Calculated values, PET-OMAD-S in UPET 0.3.1: density and lattice parameter a for 11 crystals of space group P4/mmm that contain fluorine, one row per crystal. Unlike the other columns, the mean atomic mass is not computed but read off the formula.

| crystal | mean atomic mass (u) | density (g/cm³) | a (Å) |
|---|---|---|---|
| TiOF2 | 25.5 | 3.0 | 3.8987 |
| TiSF2 | 29.5 | 2.8 | 3.8845 |
| Rb2MgZnF6 | 37.5 | 4.6 | 4.0846 |
| InHF2 | 38.5 | 3.9 | 4.2125 |
| CsLiZnF4 | 40.2 | 4.1 | 4.0386 |
| K2NaBiF6 | 42.4 | 3.8 | 4.4937 |
| NaNb4O5F | 44.9 | 5.8 | 4.1365 |
| Cu2ClF | 45.4 | 5.6 | 3.4948 |
| SnSF2 | 47.2 | 3.8 | 4.1942 |
| AlTlF4 | 51.2 | 6.0 | 3.6507 |
| Cs2CuSbF6 | 56.5 | 5.0 | 4.3811 |

Of all rows, K2NaBiF6 shows the largest lattice parameter a, at 4.4937 Å. The smallest lattice parameter a belongs to Cu2ClF, at 3.4948 Å. I checked whether the lattice parameter a tracks the density, and in this set it does not in any clear way.